## Computed ionisation energy and electron affinity in single layers

Here we consider 9 single layers and report their ionisation energy and electron affinity, which were calculated at the MS2 level with GPAW. Structural relaxation had been carried out beforehand with PBEsol, and these structures were used without change.

```
crystal,ionisation energy (eV),electron affinity (eV)
TiTe2,5.3,5.180
CrSiTe3,5.1,4.485
Bi2Se3,5.7,4.373
Ti3SeS5,5.6,5.602
SnO,5.8,2.564
CrGeTe3,5.0,4.684
VS2,6.2,5.864
ZrPtSe4,5.2,4.826
CrSnTe3,5.0,4.659
```

There is no evident connection here between the electron affinity and the ionisation energy. At one end of the range stands VS2, with an electron affinity of 5.864 eV, and at the other SnO, with 2.564 eV.